Results for crystals that contain yttrium: mean nearest-neighbour distance and density

Below are the mean nearest-neighbour distance and density of 8 crystals that contain yttrium. They were calculated, not measured. The method was optB88-vdW, and the program was CP2K. The mean atomic mass was taken from the formula. The calculations do not affect it.

| crystal | mean nearest-neighbour distance (Å) | density (g/cm³) | mean atomic mass (u) |
|---|---|---|---|
| Y4P2S3 (P-6m2) | 2.7248 | 3.830 | 57 |
| YPd2Sn (Heusler) | 2.9586 | 8.756 | 105 |
| NaYI2F2 (R3m) | 2.5780 | 4.235 | 67 |
| Y2CF (R-3m) | 2.4869 | 5.348 | 52 |
| CsYS2 (R-3m) | 2.9429 | 4.128 | 71 |
| YBi (rock salt) | 3.1702 | 7.762 | 149 |
| RbYO2 (R-3m) | 2.4680 | 4.991 | 52 |
| Y3GaC (Pm-3m) | 2.6260 | 5.071 | 70 |

Where the mean nearest-neighbour distance is larger, the mean atomic mass is mostly higher too. Y4P2S3 does not fit this pattern when set beside NaYI2F2. Its mean nearest-neighbour distance is larger, 2.7248 Å against 2.5780 Å. Its mean atomic mass is lower, 57 u against 67 u. No crystal in the table exceeds the mean nearest-neighbour distance of YBi, which is 3.1702 Å. None falls below that of RbYO2, which is 2.4680 Å.